Below are minimum optical phonon frequency, band gap and formation energy for 11 crystals that contain sulfur. The values come from LDA calculations run in GPAW 26.7.0.

```
crystal               min. optical phonon at Γ (cm⁻¹)  band gap (eV)  formation energy (eV/atom)
Pb3SeS2 (P-3m1)                                    15           0.00                     -0.5839
SnPbSeS (P4/mmm)                                  -93           0.00                     -0.5131
HgS (P6_3mc)                                       22           0.00                     -0.2843
TaS2 (CdI2 type)                                  227           0.00                     -1.2230
ScRhS (half-Heusler)                              204           0.00                     -1.1713
Sc2SeS2 (I-4m2)                                    32           0.27                     -1.7218
LiAgS (half-Heusler)                              163           0.25                     -0.6053
Ge4Se3S (P4/mmm)                                  -97           0.00                     -0.2689
NaAuS (P6_3/mmc)                                   36           0.00                     -0.5885
CdHgTeS (P3m1)                                     23           0.00                     -0.3079
HfS2 (CdI2 type)                                  156           0.58                     -1.7063
```

227 cm⁻¹ for TaS2 is the highest minimum optical phonon frequency listed. The lowest is -97 cm⁻¹, for Ge4Se3S. As a rule, where the minimum optical phonon frequency is higher, the formation energy is lower. ScRhS and Sc2SeS2 go against this. ScRhS has the higher minimum optical phonon frequency (204 cm⁻¹ against 32 cm⁻¹), yet its formation energy is higher: -1.1713 eV/atom against -1.7218 eV/atom. Also against the tendency: HgS has a higher minimum optical phonon frequency than SnPbSeS (22 cm⁻¹ and -93 cm⁻¹), while its formation energy is higher (-0.2843 eV/atom and -0.5131 eV/atom). Averaged over the 4 crystals that contain selenium, the minimum optical phonon frequency comes to -36 cm⁻¹. Over the others it comes to 119 cm⁻¹. Imaginary frequencies appear in the table as negative values. Where one occurs, the structure is not stable as given.